## The mean nearest-neighbour distance, energy above the bulk and minimum direct gap of sheets that contain selenium

The following table gathers the mean nearest-neighbour distance, energy above the bulk and minimum direct gap of 8 sheets that contain selenium. All values come from calculations with PBEsol+D3, carried out in SIESTA 5.4.2.

```
crystal          form  mean nearest-neighbour distance (Å)  energy above the bulk (J/m²)  minimum direct gap (eV)
Ga4SeS3  single layer                               2.3613                           0.4                     2.63
ZnSnSe2  single layer                               2.5649                           0.5                     1.37
In3Se2S      2 layers                               2.5924                           0.4                     1.25
InSe         3 layers                               2.6532                           0.4                     0.90
SnSe2        3 layers                               2.7396                           0.4                     0.92
BiSbSe3  single layer                               2.8641                           0.6                     1.14
Sb2Se3       2 layers                               2.7088                           0.7                     0.86
In4Se3S  single layer                               2.6074                           0.4                     1.92
```

On the whole, crystals with a larger minimum direct gap tend to have a smaller mean nearest-neighbour distance, although the trend is not without exceptions. BiSbSe3 is one case that doesn't fit. Its minimum direct gap of 1.14 eV is larger than the 0.90 eV of InSe. Its mean nearest-neighbour distance of 2.8641 Å is larger than the 2.6532 Å of InSe. Averaging over the 3 crystals that contain sulfur, we obtain a minimum direct gap of 1.93 eV, whereas the rest of the table gives 1.04 eV.